Results for crystals that contain nickel: maximum atomic spin moments

For 8 crystals that contain nickel, the table gives the maximum atomic spin moments. These are calculated values, obtained with r2SCAN in VASP. Before these calculations, all structures had been relaxed with PBE+U. The column with the mean atomic mass needs no calculation, since it follows from the formula.

```
crystal	mean atomic mass (u)	max. spin moment of an atom (μB)
KV3NiO9 (R3)	28.2	1.66
FeCo3Ni8O16 (R3m)	34.2	3.90
NaNiSnF6 (P321)	34.9	1.70
NiCuF3 (R-3c)	35.8	1.72
NiAgSiO4 (P2_12_12_1)	36.9	1.76
FeNiAg2F7 (Imma)	42.1	4.26
VNi2BiO6 (Cmcm)	47.3	1.66
Ba2LaNi3O7 (Pmmm)	54.0	1.50
```

We see no clear trend linking the mean atomic mass to the maximum atomic spin moment in this set. In this table, FeNiAg2F7 has the largest maximum atomic spin moment, at 4.26 μB, and Ba2LaNi3O7 the smallest, at 1.50 μB.